### Computed values of maximum atomic spin moment and maximum gap near the Fermi level for point defects in crystals that contain oxygen

The following table holds calculated maximum atomic spin moment and maximum gap near the Fermi level for 10 point defects in crystals that contain oxygen. The calculations used PBE and were run in VASP.

<table>
<tr><th>crystal</th><th>crystal structure</th><th>defect</th><th>max. spin moment of an atom (μB)</th><th>max. gap near the Fermi level (eV)</th></tr>
<tr><td>Si3GeO8</td><td>P2/m</td><td>6.25% N</td><td>0.546</td><td>2.15</td></tr>
<tr><td>Mg3Zn2O5</td><td>R-3m</td><td>N-doped, cell of 40 atoms</td><td>0.381</td><td>1.93</td></tr>
<tr><td>ScAlO3</td><td>R3c</td><td>12.5% Pb</td><td>0.255</td><td>2.22</td></tr>
<tr><td>AlGaO3</td><td>R3c</td><td>Zn-doped, cell of 40 atoms</td><td>0.092</td><td>3.45</td></tr>
<tr><td>BiSbO4</td><td>C2/c</td><td>16.7% Pb</td><td>0.226</td><td>1.95</td></tr>
<tr><td>Al3GaO6</td><td>R-3</td><td>Al vacancy (site 1 of 2), cell of 39 atoms</td><td>0.265</td><td>4.33</td></tr>
<tr><td>SiO2</td><td>I-42d</td><td>middle pair of N dopants, cell of 24 atoms</td><td>0.551</td><td>3.88</td></tr>
<tr><td>Y2O3</td><td>C2/m</td><td>Y vacancy (site 2 of 3), cell of 29 atoms</td><td>0.527</td><td>3.82</td></tr>
<tr><td>InOF</td><td>Fddd</td><td>Zn-doped, cell of 24 atoms</td><td>0.144</td><td>1.30</td></tr>
<tr><td>ZrO2</td><td>P4_2/nmc</td><td>25% N</td><td>0.525</td><td>1.01</td></tr>
</table>

Knowing the maximum atomic spin moment of a crystal here says little about its maximum gap near the Fermi level. The mean maximum atomic spin moment is 0.204 μB for the 3 crystals that contain aluminium and 0.414 μB for the others.